Calculated volume per atom and density for crystals of two elements

What follows is a table of volume per atom and density for 11 crystals of two elements, computed with PBE+D3(BJ) in VASP 6.6.1. Mean atomic masses are taken from the formulas rather than calculated.

| crystal | structure | volume per atom (Å³) | density (g/cm³) | mean atomic mass (u) |
|---|---|---|---|---|
| Re2P3 | P-3m1 | 14.22 | 10.87 | 93 |
| HgSe | P3_121 | 23.51 | 9.87 | 140 |
| Nb3Sn | Pm-3n | 18.13 | 9.10 | 99 |
| BiTe | R-3m | 32.01 | 8.73 | 168 |
| AlNi3 | Cu3Au type | 10.93 | 7.71 | 51 |
| Sn3Se | Fm-3m | 24.76 | 7.29 | 109 |
| NbH2 | fluorite | 7.61 | 6.90 | 32 |
| CdI2 | P-3m1 | 35.55 | 5.70 | 122 |
| BeSe | zinc blende | 16.71 | 4.37 | 44 |
| ZnS | wurtzite | 19.49 | 4.15 | 49 |
| LiCl | wurtzite | 19.65 | 1.79 | 21 |

Mostly, the crystals with a higher mean atomic mass also show a larger volume per atom. Against the tendency, Re2P3 and LiCl stand the other way round in volume per atom: Re2P3 has the higher mean atomic mass (93 u vs. 21 u), but a volume per atom of 14.22 Å³, which is smaller than 19.65 Å³. The largest volume per atom in the table belongs to CdI2 at 35.55 Å³, and the smallest to NbH2 at 7.61 Å³.